Mean nearest-neighbour distance and surface energy of films that contain aluminium

The table below lists mean nearest-neighbour distance and surface energy for 13 films that contain aluminium, calculated with MEAM in LAMMPS.

```
crystal	crystal structure	film	mean nearest-neighbour distance (Å)	surface energy (J/m²)
MgAl(10-10)	R-3m	10.5 Å	2.8751	0.671
TiAl3(100)	I4/mmm	7.7 Å	2.8227	1.505
MgAl4(10-11)	R-3m	5.0 Å	2.8044	0.824
MgAl7(11-20)	R-3m	7.2 Å	2.7738	0.814
Al7Co(110)	P2/m	12.1 Å	2.6065	0.812
Al2Pt(111)	antifluorite	17.0 Å	2.5577	0.557
AlFe(110)	CsCl type	16.3 Å	2.5002	1.667
Al4Ni(110)	I4/m	8.6 Å	2.4868	1.251
Al3CoNi2(010)	P2_1/m	8.0 Å	2.4333	1.457
Al3Ni(010)	P2_1/m	4.3 Å	2.4247	1.262
Al2Co(11-20)	P-3m1	6.9 Å	2.3828	1.532
AlCo(001)	P2_13	4.5 Å	2.2277	1.533
TiAlN2(11-20)	R-3m	7.2 Å	2.0391	2.619
```

The data indicate that a smaller mean nearest-neighbour distance is usually found alongside a higher surface energy. One departure from this concerns TiAl3(100) and Al2Pt(111). Although the surface energy of TiAl3(100) is higher, at 1.505 J/m² against 0.557 J/m², its mean nearest-neighbour distance is larger, at 2.8227 Å against 2.5577 Å. Another exception is found for AlFe(110) and Al3Ni(010). Although AlFe(110) has the higher surface energy (1.667 J/m², against 1.262 J/m² for Al3Ni(010)), its mean nearest-neighbour distance of 2.5002 Å is larger than that of Al3Ni(010), which is 2.4247 Å. The highest surface energy in the table is that of TiAlN2(11-20), at 2.619 J/m², and the lowest is that of Al2Pt(111), at 0.557 J/m². The 3 crystals that contain magnesium have a mean surface energy of 0.770 J/m². The others have a mean of 1.419 J/m².